**Calculated minimum direct gap, effective hole mass and effective electron mass of crystals of three elements**

Each row of the table below is one of 9 crystals of three elements. The columns give the minimum direct gap, effective hole mass and effective electron mass, which we calculated with WC in GPAW. Before these calculations, the crystal structures had been relaxed with r2SCAN.

| crystal | structure | minimum direct gap (eV) | hole mass (mₑ) | electron mass (mₑ) |
|---|---|---|---|---|
| B2PN | Pmn2_1 | 0.74 | 0.37 | 0.65 |
| RbLiH2 | P4/mmm | 1.86 | 0.67 | 0.58 |
| RbKH2 | P4/mmm | 2.73 | 0.93 | 0.51 |
| TaSbO5 | Pmc2_1 | 0.92 | 2.16 | 0.51 |
| CsRbH2 | P4/mmm | 2.03 | 0.71 | 0.48 |
| Sr2ZnP2 | I4/mmm | 0.91 | 0.43 | 0.45 |
| Sr2ZnAs2 | I4/mmm | 0.62 | 0.36 | 0.17 |
| Ga3As2P | Imm2 | 0.83 | 0.13 | 0.05 |
| Ga3InN4 | P3m1 | 0.67 | 0.38 | 0.11 |

Looking down the minimum direct gap column, we found the largest value for RbKH2 (2.73 eV) and the smallest for Sr2ZnAs2 (0.62 eV). As a rule, a larger effective hole mass went along with a larger minimum direct gap in this table. The rule was a tendency, and it had exceptions. Not all crystals followed this. Compared with CsRbH2, TaSbO5 had a larger effective hole mass, 2.16 mₑ against 0.71 mₑ, and still a smaller minimum direct gap, 0.92 eV against 2.03 eV. Averaged over the 3 crystals that contain rubidium, the minimum direct gap was 2.21 eV. Averaged over the others, it was 0.78 eV.